# Crystals that contain sulfur: effective electron mass and band gap

For 15 crystals that contain sulfur, the effective electron mass and band gap were calculated with PBEsol+D3, using GPAW, and the results are collected in the following table. These calculations start from structures that had already been relaxed with PBEsol. Unlike the other quantities, the mean atomic mass is not calculated but derived from the chemical formula.

| crystal | electron mass (mₑ) | mean atomic mass (u) | band gap (eV) |
|---|---|---|---|
| Zn2CdHgSe2S2 (Pm) | 0.06 | 83.2 | 0.4 |
| Zn2CdHgS4 (Pm) | 0.10 | 71.5 | 0.8 |
| Zn3Cd3SeS5 (P3m1) | 0.13 | 64.4 | 1.1 |
| Zn3CdSeS3 (Pm) | 0.14 | 60.5 | 1.5 |
| CdZnS2 (P3m1) | 0.14 | 60.5 | 1.3 |
| AlAgSeS (I2_12_12_1) | 0.17 | 61.5 | 1.5 |
| MgZn2S3 (P3m1) | 0.19 | 41.9 | 2.2 |
| In2SeS (Pmn2_1) | 0.22 | 85.2 | 0.5 |
| Zn3PbSe2S2 (Cmm2) | 0.27 | 78.2 | 0.7 |
| Mg3ZnS4 (Cmmm) | 0.27 | 33.3 | 1.2 |
| SiSn3Se4S4 (P1) | 0.30 | 69.0 | 1.6 |
| Mg3ZnS2O2 (Cmmm) | 0.35 | 29.3 | 2.2 |
| Sn4Se3S5 (Cm) | 0.36 | 72.7 | 0.4 |
| Si3SnSe4S4 (P1) | 0.40 | 53.9 | 1.7 |
| CdSe4S (Pmn2_1) | 0.52 | 76.7 | 0.7 |

Within this set, the largest effective electron mass belongs to CdSe4S (0.52 mₑ), while the smallest effective electron mass is found for Zn2CdHgSe2S2 (0.06 mₑ). The table offers no clear connection between the band gap of a crystal and its effective electron mass. A mean effective electron mass of 0.18 mₑ is found for the 9 crystals that contain zinc, as against 0.33 mₑ for the rest of the table.